This table gives calculated values of the substitution energy, change in volume per atom, density of states near the Fermi level and distance to the site's neighbours for 7 point defects in crystals that contain palladium. The calculations used PBEsol as implemented in the unnamed code.

```
crystal  crystal structure                      defect  substitution energy (eV)  change in volume (%)  DOS within 0.4 eV of the Fermi level (states/eV per atom)  mean distance to neighbours (Å)
Ti2Pd               I4/mmm  Pt-doped, cell of 27 atoms                      −0.8                −0.039                                                        0.8                            2.707
TiPd3             P6_3/mmc  Hf-doped, cell of 48 atoms                      −0.7                 0.629                                                        0.5                            2.769
CaPd5Se             P4/mmm  Al-doped, cell of 28 atoms                      −0.4                −1.959                                                        0.4                            2.773
Ga5Pd               I4/mcm  Si-doped, cell of 24 atoms                       0.5                −0.374                                                        0.2                            2.435
NiPdSi                Amm2  As-doped, cell of 27 atoms                       1.1                 0.974                                                        0.2                            2.446
AlPd                 P2_13  Ni-doped, cell of 32 atoms                       0.8                −0.896                                                        0.3                            2.735
NiPdGe              P4/nmm  Sn-doped, cell of 24 atoms                       0.6                 2.239                                                        0.2                            2.600
```

The substitution energy ranges from −0.8 eV for Pt-doped Ti2Pd to 1.1 eV for As-doped NiPdSi. On the whole, the crystals whose substitution energy is higher are those whose density of states near the Fermi level is lower. Ni-doped AlPd and Si-doped Ga5Pd go against this tendency. The substitution energy of Ni-doped AlPd is higher (0.8 eV against 0.5 eV), while its density of states near the Fermi level is higher: 0.3 states/eV per atom against 0.2 states/eV per atom. Defect energies here are for neutral defects, with atoms exchanged with the pure elements.